# The mean nearest-neighbour distance, surface energy and work function of films with (11-20) faces that contain nitrogen

None of the values in this table are measured. The mean nearest-neighbour distance, surface energy and work function of these 10 films with (11-20) faces that contain nitrogen come from r2SCAN calculations carried out in the unnamed plane-wave code.

| crystal | crystal structure | film | mean nearest-neighbour distance (Å) | surface energy (J/m²) | work function (eV) |
|---|---|---|---|---|---|
| ZrHfTiN3(11-20) | P3m1 | 9.4 Å | 2.12 | 2.760 | 2.9 |
| ScCu2N2Cl(11-20) | P-6m2 | 4.8 Å | 1.98 | 0.704 | 4.7 |
| HfTiCN(11-20) | R3m | 9.4 Å | 2.09 | 3.351 | 3.2 |
| WN(11-20) | WC type | 5.7 Å | 2.10 | 1.808 | 4.5 |
| WN2(11-20) | P-6m2 | 7.2 Å | 1.59 | 3.745 | 3.8 |
| Re3N(11-20) | P-6m2 | 8.4 Å | 2.19 | 3.892 | 4.8 |
| VMoN2(11-20) | P6_3/mmc | 5.6 Å | 1.97 | 2.748 | 3.9 |
| Zr3NbC2N2(11-20) | R-3m | 6.4 Å | 2.14 | 3.093 | 3.2 |
| AlInSbN(11-20) | P3m1 | 9.7 Å | 2.11 | 0.153 | 4.6 |
| Ti3AlN4(11-20) | P3m1 | 4.8 Å | 1.88 | 1.637 | 3.2 |

For this set of crystals, surface energy and mean nearest-neighbour distance appear to be unrelated. The surface energy runs from 0.153 J/m² for AlInSbN(11-20) up to 3.892 J/m² for Re3N(11-20).